Using VASP 6.6.1 at the PBEsol level, we have calculated the net spin moment per atom and density of states near the Fermi level of 9 crystals of three elements. The results are collected in the table below. Structural relaxation was carried out beforehand at the PBE level.

| crystal | net moment per atom (μB) | DOS within 0.2 eV of the Fermi level (states/eV per atom) |
|---|---|---|
| Fe3W3Sn2 (P-6m2) | 0.89 | 0.52 |
| Cr3NiC4 (Pmmm) | 0.47 | 0.63 |
| FeCo2Ni (Pmm2) | 1.61 | 0.88 |
| TiTaO4 (I-4m2) | 0.13 | 0.69 |
| AlCoNi (half-Heusler) | 0.36 | 1.57 |
| RuBiO3 (R3m) | 0.06 | 0.67 |
| FeNiO3 (R32) | 0.00 | 0.69 |
| MnGaGe (P4/nmm) | 0.69 | 0.60 |
| CoNiCu (Imm2) | 0.76 | 1.24 |

The data provide no clear evidence of a correlation between the net spin moment per atom and the density of states near the Fermi level. The mean density of states near the Fermi level is 1.23 states/eV per atom for the 3 crystals that contain cobalt and 0.63 states/eV per atom for all others.